**Maximum gap near the Fermi level and maximum atomic spin moment of point defects in crystals that contain tellurium**

The table below lists the maximum gap near the Fermi level and maximum atomic spin moment of 6 point defects in crystals that contain tellurium, calculated with DD-r2SCANH in VASP. Structure relaxation had been done in advance, with r2SCAN.

```
crystal     crystal structure                      defect  max. gap near the Fermi level (eV)  max. spin moment of an atom (μB)
InCuTe2                 I-42d  Bi-doped, cell of 32 atoms                                 0.3                             0.194
CdTe              zinc blende  Sn-doped, cell of 32 atoms                                 0.4                             0.455
GeTe                      R3m  Ti-doped, cell of 32 atoms                                 0.5                             1.527
ZnAg2SiTe4                I-4  Bi-doped, cell of 40 atoms                                 0.9                             0.159
Ga2Ag2TeS3                 C2   P-doped, cell of 32 atoms                                 1.2                             0.216
ZnTe                 wurtzite  Bi-doped, cell of 36 atoms                                 1.3                             0.263
```

Ti-doped GeTe came out with the largest maximum atomic spin moment, 1.527 μB, while Bi-doped ZnAg2SiTe4 had the smallest maximum atomic spin moment, 0.159 μB. We found no clear connection between the maximum gap near the Fermi level and the maximum atomic spin moment of these crystals.